**A look at minimum direct gaps in crystals of space group R3m**

For 15 crystals of space group R3m, we calculated the minimum direct gaps. The calculations used LDA and were carried out in ABINIT. These calculations start from structures relaxed with PBEsol. The mean atomic mass needs no simulation. Each formula determines it.

```
crystal,mean atomic mass (u),minimum direct gap (eV)
LiHO,7.98,4.721
GaIn3P4,67.26,0.380
Ga3InP4,55.99,0.899
Cd2SeS,83.96,0.451
ZrTiPb2O6,64.95,2.726
LiAlO2,16.48,2.015
GaInP2,61.62,0.546
SiC,20.05,3.216
GeSe,75.80,0.284
GaAlN2,31.18,2.764
B2CS,16.42,2.798
ZnAlInO4,38.74,1.898
GaInN2,53.14,0.268
ScZnInO4,41.31,1.885
Zn2SeS,60.45,1.295
```

Crystals with a higher mean atomic mass tend to have a smaller minimum direct gap. ZrTiPb2O6 and GaInN2 break the pattern. The mean atomic mass of ZrTiPb2O6, 64.95 u, is higher than the 53.14 u of GaInN2. Even so, its minimum direct gap is larger: 2.726 eV against 0.268 eV. A similar case involves GaAlN2 and LiAlO2. Here GaAlN2 has the higher mean atomic mass of the two, 31.18 u compared with 16.48 u. But its minimum direct gap, 2.764 eV, is larger than the 2.015 eV found for LiAlO2. The minimum direct gap is largest for LiHO (4.721 eV) and smallest for GaInN2 (0.268 eV). Crystals that contain phosphorus number 3 here. They have a mean minimum direct gap of 0.608 eV, while the others have one of 2.027 eV.